The following table gives the transverse speed of sound and band gap for 7 crystals of space group C222 that contain arsenic. Every entry is the result of a PBEsol calculation performed with the unnamed code.

```
crystal,transverse speed of sound (km/s),band gap (eV)
Al5InAs6,3.004,1.36
Al2Ga4As5P,3.068,1.05
Al2Ga3InAs6,2.808,0.64
Zn3CdAs8,2.173,0.28
ZnCd3As8,1.948,0.27
AlGa3In2As6,2.619,0.24
Sr2TiTaNi2As4,2.099,0.00
```

No crystal in the table exceeds Al5InAs6 in band gap (1.36 eV), and none falls below Sr2TiTaNi2As4 (0.00 eV). I find that band gap and transverse speed of sound tend to rise together: where the band gap is larger, the transverse speed of sound is usually higher as well. I note an exception in Al5InAs6 and Al2Ga4As5P. Although Al5InAs6 has a larger band gap (1.36 eV) than Al2Ga4As5P (1.05 eV), its transverse speed of sound of 3.004 km/s is lower than the 3.068 km/s found for Al2Ga4As5P. The mean band gap is 0.82 eV for the 4 crystals that contain aluminium and 0.18 eV for all the others.